**Crystals of space group R-3m, calculated mean nearest-neighbour distance, maximum zone-centre phonon frequency without LO shift and minimum optical phonon frequency**

Each row gives mean nearest-neighbour distance, maximum zone-centre phonon frequency without LO shift and minimum optical phonon frequency for one of 12 crystals of space group R-3m. The numbers were calculated with SevenNet-0, using SevenNet.

\begin{tabular}{lrrr}
\hline
crystal & mean nearest-neighbour distance (Å) & max. phonon at Γ, no LO shift (cm⁻¹) & min. optical phonon at Γ (cm⁻¹) \\
\hline
AlNi & 2.503 & 349 & 228.79 \\
Al2PN & 2.210 & 357 & 107.96 \\
Zr2SN & 2.401 & 371 & 106.50 \\
Hf4WC5 & 2.276 & 648 & 56.91 \\
ScAuTe2 & 2.671 & 198 & 45.08 \\
VNi4Si10 & 2.333 & 346 & 43.19 \\
KIF2 & 2.233 & 364 & 41.33 \\
InHg & 3.197 & 68 & 32.27 \\
KBiO2 & 2.544 & 394 & -40.83 \\
BaReF6 & 2.091 & 584 & -47.91 \\
RbLuO2 & 2.332 & 538 & -71.99 \\
MgGeO2 & 2.184 & 647 & -168.31 \\
\hline
\end{tabular}

On the whole, the mean nearest-neighbour distance is smaller in crystals whose maximum zone-centre phonon frequency without LO shift is higher. Compare KBiO2 (maximum zone-centre phonon frequency without LO shift 394 cm⁻¹, mean nearest-neighbour distance 2.544 Å) with Al2PN (maximum zone-centre phonon frequency without LO shift 357 cm⁻¹, mean nearest-neighbour distance 2.210 Å). Here the crystal with the higher maximum zone-centre phonon frequency without LO shift has the larger mean nearest-neighbour distance. The largest mean nearest-neighbour distance in the table belongs to InHg, at 3.197 Å. The smallest belongs to BaReF6, at 2.091 Å.

A negative frequency in the table below is an imaginary one. Its presence tells us the structure cannot stay in this form.